# A table of defect formation energy and maximum shift of a host atom for hydrogen interstitials

This table lists the defect formation energy and maximum shift of a host atom of 11 hydrogen interstitials. The values were calculated with PET-MAD-S 1.6 in UPET 0.3.1.

| crystal | crystal structure | defect | defect formation energy (eV) | max. shift of a host atom (Å) |
|---|---|---|---|---|
| ZrNb3C2N2 | P3m1 | H interstitial, cell of 33 atoms | 0.87 | 0.03 |
| Cu | hcp | H interstitial, cell of 37 atoms | 0.39 | 0.03 |
| HfTi7Si8 | Pm | H interstitial, cell of 33 atoms | 0.26 | 0.06 |
| Mg | hcp | H interstitial, cell of 37 atoms | 0.08 | 0.07 |
| ZrHfCN | P4/mmm | H interstitial, cell of 33 atoms | 1.29 | 0.11 |
| SrN2 | I4/mmm | H interstitial, cell of 25 atoms | 0.62 | 0.16 |
| PbGeO3 | cubic perovskite | H interstitial, cell of 41 atoms | 0.59 | 0.19 |
| TiSiGe | Fdd2 | H interstitial, cell of 37 atoms | 0.57 | 0.22 |
| SrCd2Sb2 | P-3m1 | H interstitial, cell of 46 atoms | 1.09 | 0.44 |
| SiGe2Pb | R3m | H interstitial, cell of 29 atoms | 0.73 | 0.47 |
| BAsC2 | Pmm2 | H interstitial, +1% biaxial strain in the (100) plane, cell of 33 atoms | 0.26 | 0.53 |

The highest defect formation energy in the table belongs to the H interstitial in ZrHfCN (1.29 eV). The lowest defect formation energy belongs to the H interstitial in Mg (0.08 eV). Knowing the defect formation energy of a crystal in this table does not help much to guess its maximum shift of a host atom. I split the table into two groups. The 3 crystals that contain nitrogen have a mean defect formation energy of 0.93 eV. For the rest, the mean is 0.50 eV.